# Calculated outward shift of the neighbours and maximum shift of a host atom of point defects in crystals that contain silicon

Here we have calculated the outward shift of the neighbours and maximum shift of a host atom for 15 point defects in crystals that contain silicon, using MACE-MPA-0 as the method and MACE as the program, and collected the results in a table.

\begin{tabular}{lrrrr}
\hline
crystal & crystal structure & defect & mean outward shift of neighbours (Å) & max. shift of a host atom (Å) \\
\hline
Li2SiO3 & Cmc2\_1 & Li-on-Si antisite, cell of 36 atoms & 0.002 & 0.86 \\
Si4Sn & Cm & Sn vacancy (site 1 of 2), cell of 29 atoms & -0.384 & 0.64 \\
Si9Ge & R3m & Si vacancy (site 9 of 9), cell of 29 atoms & -0.314 & 0.33 \\
Si3Bi4O12 & I-43d & Si-on-Bi antisite, cell of 38 atoms & -0.175 & 0.25 \\
Li4SiO4 & P-1 & O vacancy (site 2 of 4), cell of 53 atoms & -0.106 & 0.24 \\
Si5Ge7N16 & P1 & N vacancy (site 16 of 16), cell of 27 atoms & -0.106 & 0.21 \\
SiGe5N8 & Pm & N vacancy (site 1 of 8), cell of 27 atoms & -0.112 & 0.20 \\
SiGeSn2O8 & Pmmm & Ge-on-Sn antisite (site 1 of 2), cell of 24 atoms & -0.094 & 0.13 \\
CoNiSi4 & R-3m & Ni-on-Si antisite (4-fold site), cell of 24 atoms & 0.076 & 0.10 \\
PdSi & Pnma & Si vacancy, cell of 31 atoms & 0.014 & 0.10 \\
Si5GeN8 & I-4 & Ge-on-Si antisite (site 2 of 2), cell of 28 atoms & 0.089 & 0.09 \\
MoSi2 & Fmmm & Si-on-Mo antisite, +0.75\% biaxial strain in the (110) plane, cell of 27 atoms & 0.058 & 0.08 \\
Si3Ge3Sn2 & P3m1 & Si-on-Ge antisite (next to 4 Sn), cell of 32 atoms & -0.044 & 0.08 \\
SiGe & R-3m & Ge-on-Si antisite, cell of 52 atoms & 0.048 & 0.05 \\
Si3Ge5 & P3m1 & Ge-on-Si antisite (site 3 of 3), cell of 32 atoms & 0.030 & 0.04 \\
\hline
\end{tabular}

- If we sort the table by maximum shift of a host atom, the Li-on-Si antisite in Li2SiO3 comes out on top with 0.86 Å, and the Ge-on-Si antisite in Si3Ge5 sits at the bottom with 0.04 Å.
- The outward shift of the neighbours and the maximum shift of a host atom generally move in opposite directions here: where the outward shift of the neighbours is larger, the maximum shift of a host atom is usually smaller.
- Not every pair follows the trend, however. The Li-on-Si antisite in Li2SiO3 has a larger outward shift of the neighbours than the N vacancy in SiGe5N8, with 0.002 Å compared with −0.112 Å, but its maximum shift of a host atom of 0.86 Å is larger than the 0.20 Å of the N vacancy in SiGe5N8.